Films that contain oxygen: band gap, ionisation energy and electron affinity

Given: the band gap, ionisation energy and electron affinity of 9 films that contain oxygen, as calculated with optB88-vdW in SIESTA. Structures: relaxed with r2SCAN before the calculations reported here.

```
crystal         crystal structure    film  band gap (eV)  ionisation energy (eV)  electron affinity (eV)
YClO(100)                  P4/nmm   9.7 Å           4.43                   6.027                   1.598
Y2O3(0001)                  P-3m1   5.8 Å           3.96                   6.448                   2.491
MgHf2O5(001)                 Cmcm   5.2 Å           3.42                   5.532                   2.108
Sr2TiSnO6(100)             P4/mbm   5.7 Å           2.70                   5.422                   2.725
TaInO4(001)                  P2/c   5.2 Å           2.66                   6.897                   4.232
TaNO(001)                    C2/m   6.4 Å           1.91                   6.098                   4.191
MgZnO2(010)                Pmc2_1  11.2 Å           1.89                   5.071                   3.179
Ba2MgSO6(110)               Fm-3m   5.5 Å           1.48                   4.442                   2.965
NbNiO4(001)                  P2/c   5.0 Å           0.26                   6.728                   6.470
```

- As a tendency, the electron affinity is smaller where the band gap is larger.
- TaInO4(001) breaks this tendency: its band gap is larger than that of Ba2MgSO6(110) (2.66 eV against 1.48 eV), yet its electron affinity is larger (4.232 eV against 2.965 eV).
- YClO(100) has the largest band gap in the table, 4.43 eV. NbNiO4(001) has the smallest band gap, 0.26 eV.